Calculated band gap, formation energy and density of crystals of space group Imm2

For each of 10 crystals of space group Imm2, the table gives band gap, formation energy and density. Values are results of PBE calculations carried out with the unnamed plane-wave code.

```
crystal        band gap (eV)  formation energy (eV/atom)  density (g/cm³)
Mg2Zn3O5                 1.6                       −1.89              4.4
Al8Ni2CuAgPt4            0.0                       −0.67              9.4
TaVN2                    0.0                       −1.11             10.9
Zn5Hg2Te6Se              0.2                       −0.39              6.1
Cd5Se4S                  0.6                       −0.63              5.2
Zn3Sn2O5                 1.0                       −1.17              5.7
ZrNb2Ru2N5               0.0                       −0.49              8.6
ZrHfTiO6                 1.7                       −3.13              7.2
SiSnC2                   0.0                        0.73              4.8
GaIn2N3                  0.0                       −0.03              6.5
```

The band gap and the formation energy broadly move in opposite directions: a larger band gap usually comes with a lower formation energy. Zn5Hg2Te6Se and Al8Ni2CuAgPt4 do not follow this tendency. Zn5Hg2Te6Se has the larger band gap (0.2 eV against 0.0 eV), but its formation energy (−0.39 eV/atom) is higher than that of Al8Ni2CuAgPt4 (−0.67 eV/atom). The mean band gap is 1.4 eV over the 3 crystals that contain oxygen and 0.1 eV over all other entries. The calculated densities are expected to be slightly low, since PBE usually gives slightly larger volumes than measured.